**Films with (001) faces: ionisation energy and minimum direct gap**

This table lists ionisation energy and minimum direct gap for 20 films with (001) faces. All values were calculated with HSEsol in VASP 6.6.1. Geometries were taken from a PBEsol relaxation done beforehand.

```
crystal,crystal structure,film,ionisation energy (eV),minimum direct gap (eV)
TiGe2O6(001),C2,11.6 Å,9.62,5.344
LiCl(001),rock salt,5.1 Å,8.12,7.153
SnO2(001),rutile,8.0 Å,7.75,2.170
PbF2(001),P2_12_12_1,12.1 Å,7.45,5.601
HfTiO4(001),P2/c,5.0 Å,7.12,4.458
TiO2(001),P4_2/mnm,7.4 Å,6.72,3.117
Sr3Cd2S5(001),–,"15 Å, Cd at the surface",6.54,1.889
SnF2(001),P2_12_12_1,8.2 Å,6.49,5.258
InI(001),–,"12 Å, In at the surface",5.51,1.954
In3Tl2I5(001),–,"12 Å, Tl at the surface",5.41,2.104
RhAsTe(001),P2_13,6.2 Å,5.22,0.802
SrInP(001),–,"9 Å, In at the surface",5.05,1.137
Sr2TiO4(001),I4/mmm,6.3 Å,5.03,3.532
Sr3Pb2S5(001),–,"15 Å, Pb at the surface",5.03,1.851
SiGe(001),Pmma,"16.6 Å, H-capped",5.01,1.417
PbS(001),rock salt,11.8 Å,4.81,1.696
TaAlTeO3(001),–,"10 Å, Te at the surface",4.72,0.638
Mg4Sb2O(001),I4/mmm,14.4 Å,4.61,1.040
SnTe(001),rock salt,9.4 Å,4.32,0.506
SnPb2S3(001),Immm,12.4 Å,4.25,1.086
```

The ionisation energy ranges from 4.25 eV for SnPb2S3(001) to 9.62 eV for TiGe2O6(001). Where the ionisation energy is higher, the minimum direct gap is usually larger too. Sr3Cd2S5(001) and Sr2TiO4(001) are one exception to this. The ionisation energy of Sr3Cd2S5(001) is higher (6.54 eV against 5.03 eV). Its minimum direct gap is smaller (1.889 eV against 3.532 eV).